Calculated minimum optical phonon frequency and volume per atom for crystals that contain germanium

For 12 crystals that contain germanium, SevenNet-l3i5 calculations in SevenNet yield the minimum optical phonon frequency and volume per atom shown in the table.

| crystal | structure | min. optical phonon at Γ (cm⁻¹) | volume per atom (Å³) |
|---|---|---|---|
| Fe3Ge | Cu3Au type | 122.1 | 12.2 |
| Ni3IrSi3Ge | Pm | 111.1 | 13.2 |
| NiRu3Si3Ge | Pm | 103.6 | 13.7 |
| Si5Ge3 | Amm2 | 92.1 | 21.5 |
| GaCu6Ge | Pmm2 | 80.4 | 12.7 |
| ZrGe2S2O4 | P1 | 74.8 | 18.4 |
| PdIr3Si2Ge2 | Pm | 69.6 | 15.2 |
| Ru2SiGe | P4/mmm | 56.9 | 13.3 |
| Ge3Sn | P-3m1 | 33.9 | 26.7 |
| VGeSn | Fdd2 | 15.4 | 17.8 |
| HfW2GeO8 | P4/mmm | −158.9 | 10.5 |
| BaGeH2O4 | I-42d | −614.4 | 13.2 |

Fe3Ge tops the table in minimum optical phonon frequency with 122.1 cm⁻¹. BaGeH2O4 sits at the bottom with −614.4 cm⁻¹. The table shows no clear relation between the volume per atom and the minimum optical phonon frequency. The volume per atom hardly separates Ru2SiGe (13.3 Å³) from BaGeH2O4 (13.2 Å³), while the minimum optical phonon frequency does: 56.9 cm⁻¹ against −614.4 cm⁻¹. A negative frequency in the phonon table stands for an imaginary frequency. An imaginary mode means the structure is not stable in this form. Calculations of this kind do not show whether all of these crystals can be made, and some of them exist only on paper.